### Computed elastic constant C11, elastic constant C44 and mean nearest-neighbour distance of crystals of space group R3m that contain arsenic

The table lists the elastic constant C11, elastic constant C44 and mean nearest-neighbour distance of 10 crystals of space group R3m that contain arsenic, calculated at the PET-MAD-S 1.6 level with UPET 0.3.1.

\begin{tabular}{lrrr}
\hline
crystal & C11 (GPa) & C44 (GPa) & mean nearest-neighbour distance (Å) \\
\hline
In5SbAs3P & 90.77 & 21.6 & 2.633 \\
In5SbAsP3 & 96.65 & 23.3 & 2.594 \\
GaInBiAs & 86.81 & 23.1 & 2.577 \\
Mg2AsBr & 61.93 & 10.0 & 2.549 \\
GaIn4As3P2 & 104.57 & 25.3 & 2.531 \\
Al3In2SbAs4 & 104.06 & 26.6 & 2.507 \\
AlInAs2 & 109.43 & 27.7 & 2.500 \\
Al3Ga4As7 & 127.10 & 35.3 & 2.455 \\
In4AsP2N & 113.69 & 27.1 & 2.419 \\
Al3B2As2P3 & 176.36 & 55.4 & 2.183 \\
\hline
\end{tabular}

The largest mean nearest-neighbour distance in the table, 2.633 Å, belongs to In5SbAs3P, and the smallest, 2.183 Å, to Al3B2As2P3. A higher elastic constant C44 is, for the most part, accompanied by a smaller mean nearest-neighbour distance. One departure from the trend concerns In5SbAsP3 and Mg2AsBr: the elastic constant C44 of In5SbAsP3 is higher (23.3 GPa versus 10.0 GPa), yet its mean nearest-neighbour distance (2.594 Å) is larger than that of Mg2AsBr (2.549 Å).